Using VASP 6.6.1 at the PBE level, we calculated the change in volume per atom and distance to the site's neighbours of 14 point defects in crystals that contain oxygen. The table summarizes the results.

\begin{tabular}{lrrrr}
\hline
crystal & crystal structure & defect & change in volume (\%) & mean distance to neighbours (Å) \\
\hline
CaMn2O4 & Fddd & Co-doped, cell of 28 atoms & -0.250 & 1.9035 \\
Mg6ZnO7 & R-3m & 14.3\% Cl & 21.980 & 2.7176 \\
ZnCdO2 & P3m1 & Fe-doped, cell of 36 atoms & 0.321 & 1.9610 \\
SrTiO3 & Cm & 16.7\% V, +0.75\% biaxial strain in the (11-20) plane & -0.546 & 1.9591 \\
Si2GeO6 & C2 & Ag-doped, cell of 36 atoms & 2.663 & 1.9885 \\
TiSi2O6 & C2 & 16.7\% P & 12.981 & 2.3181 \\
SiGeSn2O8 & Cmm2 & Bi-doped, cell of 24 atoms & 3.409 & 2.1913 \\
LiNiO2 & I4\_1/amd & Mg-doped, cell of 32 atoms & 1.299 & 2.0339 \\
YAlO3 & Imma & Ti-doped, cell of 40 atoms & -0.681 & 2.1324 \\
LuTaO4 & P2/c & Ti-doped, cell of 24 atoms & -1.112 & 2.0096 \\
MgCO3 & R-3c & Co-doped, cell of 40 atoms & -0.070 & 2.1315 \\
WO3 & Im-3 & 25\% Nb & 2.239 & 1.9710 \\
TiFeO3 & R3c & Pb-doped, cell of 40 atoms & 4.745 & 2.4182 \\
Al2O3 & C2/m & Ce-doped, cell of 30 atoms & 7.215 & 2.1863 \\
\hline
\end{tabular}

Crystals with a larger change in volume per atom tend to have a larger distance to the site's neighbours as well. The trend does not hold for WO3 with 25% Nb and Ti-doped YAlO3. Although the change in volume per atom of WO3 with 25% Nb is larger (2.239 % versus −0.681 %), its distance to the site's neighbours, 1.9710 Å, is smaller than that of Ti-doped YAlO3, 2.1324 Å. Co-doped CaMn2O4 and Ti-doped LuTaO4 break the trend as well: the change in volume per atom of Co-doped CaMn2O4 is larger (−0.250 % against −1.112 %), while its distance to the site's neighbours is smaller (1.9035 Å against 2.0096 Å). The distance to the site's neighbours spans from 1.9035 Å for Co-doped CaMn2O4 to 2.7176 Å for Mg6ZnO7 with 14.3% Cl.